### A comparison of density, effective electron mass and minimum direct gap across crystals of four elements

Listed below are the density, effective electron mass and minimum direct gap of 14 crystals of four elements, each of them calculated at the r2SCAN level with VASP.

| crystal | density (g/cm³) | electron mass (mₑ) | minimum direct gap (eV) |
|---|---|---|---|
| Cd5HgSe2S4 (P3m1) | 5.4 | 0.106 | 0.75 |
| AlInCu2Te4 (I-4) | 5.6 | 0.108 | 0.96 |
| MgZnCd2Te4 (Cm) | 5.2 | 0.126 | 1.62 |
| GaAgTeS (I2_12_12_1) | 5.4 | 0.129 | 1.06 |
| Al3Ga3Sb4As2 (Pmm2) | 4.7 | 0.132 | 0.69 |
| AlGaAg2S4 (I-42m) | 4.3 | 0.220 | 1.55 |
| SrAl2SnO6 (R32) | 5.7 | 0.323 | 1.27 |
| Si2GeSnO8 (Cmmm) | 5.6 | 0.325 | 3.40 |
| ZrHfSn2O6 (Pmm2) | 7.0 | 0.331 | 2.28 |
| Mg2ScTaO6 (P4/mmm) | 4.9 | 0.338 | 2.41 |
| Sr2HfPbO6 (C2/m) | 7.7 | 0.405 | 2.77 |
| Sc2CuAgO4 (P-6m2) | 5.1 | 0.849 | 2.58 |
| Ca2TiSiO6 (Fm-3m) | 4.1 | 1.100 | 2.88 |
| La2ZnNiO6 (R-3) | 7.2 | 1.290 | 1.44 |

The highest density in the table is found for Sr2HfPbO6, namely 7.7 g/cm³, and the lowest for Ca2TiSiO6, namely 4.1 g/cm³. For the crystals considered here, knowing the density says little about the effective electron mass, as no consistent relation between them can be seen. Calculations of this kind cannot show whether all of these crystals can actually be made, and some of them exist only on paper.